For 13 films with (11-20) faces, I give the electron affinity, ionisation energy and band gap below. These are calculated values, obtained with HSEsol as implemented in VASP. The geometries come from an earlier relaxation with PBE.

\begin{tabular}{lrrrrr}
\hline
crystal & crystal structure & film & electron affinity (eV) & ionisation energy (eV) & band gap (eV) \\
\hline
MgAlGaO4(11-20) & R3m & 4.8 Å & 3.39 & 7.7 & 4.297 \\
CuAgCl2(11-20) & P3m1 & 7.9 Å & 3.82 & 6.7 & 2.866 \\
HgCdSe2(11-20) & P3m1 & 6.6 Å & 4.26 & 6.3 & 2.067 \\
B2PN(11-20) & R3m & 5.8 Å & 3.93 & 5.9 & 2.017 \\
GaInAs2(11-20) & R3m & 8.4 Å & 3.87 & 5.4 & 1.516 \\
Pb2TeSe(11-20) & R-3m & 9.0 Å & 3.73 & 5.2 & 1.515 \\
NaYbS2(11-20) & R-3m & 5.9 Å & 2.50 & 5.2 & 2.741 \\
Sc2AlInN4(11-20) & P3m1 & 6.9 Å & 2.64 & 5.2 & 2.550 \\
SnPb2SeS2(11-20) & P3m1 & 4.3 Å & 3.13 & 5.1 & 2.009 \\
Sn2Pb3Se3S2(11-20) & R-3m & 8.6 Å & 3.49 & 5.0 & 1.554 \\
ScInN2(11-20) & R-3m & 6.6 Å & 3.77 & 5.0 & 1.254 \\
SiGe(11-20) & P-3m1 & 9.9 Å, H-capped & 3.30 & 5.0 & 1.708 \\
SnPbTeS(11-20) & R3m & 8.8 Å & 3.57 & 5.0 & 1.410 \\
\hline
\end{tabular}

The ionisation energy and the band gap tend to rise together in this table. Compare B2PN(11-20) with NaYbS2(11-20): B2PN(11-20) has the higher ionisation energy (5.9 eV versus 5.2 eV), but a band gap (2.017 eV) that is smaller than that of NaYbS2(11-20) (2.741 eV). The band gap is largest for MgAlGaO4(11-20) and smallest for ScInN2(11-20), at 4.297 eV and 1.254 eV respectively.